Overview of gap between filled and empty levels and maximum atomic spin moment in phosphorus-doped crystals that contain sulfur

The table lists the gap between filled and empty levels and maximum atomic spin moment of 11 phosphorus-doped crystals that contain sulfur, calculated with r2SCAN in VASP.

```
crystal,crystal structure,defect,gap between filled and empty levels (eV),max. spin moment of an atom (μB)
CsLaS2,R-3m,"P-doped, cell of 28 atoms",0.6,0.3
K2SeS2,Cmc2_1,"P-doped, cell of 30 atoms",1.0,0.3
CaLa2S4,I-42d,"P-doped, cell of 28 atoms",0.5,0.3
MgS,rock salt,"P-doped, cell of 54 atoms",0.0,0.3
CsFeS2,Immm,"P-doped, cell of 32 atoms",0.1,3.4
Tl3SbS3,R3m,"P-doped, cell of 28 atoms",0.1,0.3
ZnCd2S3,Imm2,"P-doped, cell of 30 atoms",0.1,0.3
NaCrS2,R-3m,"P-doped, cell of 28 atoms",0.4,3.1
MgCdSeS,Pmm2,"P-doped, cell of 32 atoms",0.6,0.3
MgBe4Se4S,Imm2,"P-doped, cell of 50 atoms",0.7,0.3
K2S,antifluorite,"P-doped, cell of 24 atoms",0.0,0.3
```

Averaged over the 3 crystals that contain selenium, the gap between filled and empty levels is 0.8 eV, compared with 0.2 eV for the rest. In this table, maximum atomic spin moment and gap between filled and empty levels show no clear relation.